The table below gives the minimum direct gap and effective electron mass of 13 crystals that contain indium, calculated with PBE in Quantum ESPRESSO. The calculations used crystal structures that had previously been relaxed with PBEsol. The mean atomic mass in the table is not a result of the calculations. It follows directly from the formula.

```
crystal     structure  minimum direct gap (eV)  mean atomic mass (u)  electron mass (mₑ)
Sc4In3N7           Cm                      1.8                  44.5                0.74
Al2GaInS6       P-3m1                      1.1                  43.1                0.46
ScGa2InO6       P-3m1                      2.4                  39.5                0.31
Sc2GaInO6          R3                      4.0                  37.0                0.44
In2O3           P-3m1                      0.8                  55.5                0.13
GaInO3             Cm                      1.6                  46.5                0.29
YGa2InO6        P-3m1                      2.3                  43.9                0.30
Al2InN3            Cm                      1.7                  35.1                0.22
YScInN3          P3m1                      2.0                  48.5                0.48
Sc3In2N5         R-3m                      1.9                  43.5                0.63
ScGaIn2O6          R3                      2.7                  44.0                0.28
GaIn2BiO6          R3                      2.5                  60.4                0.54
AlIn2Cu3O6       C2/m                      1.3                  45.3                0.54
```

The minimum direct gap ranges from 0.8 eV for In2O3 to 4.0 eV for Sc2GaInO6. I see no clear relation between the minimum direct gap and the mean atomic mass in this table. The 6 crystals that contain scandium have a mean minimum direct gap of 2.5 eV, the others one of 1.6 eV.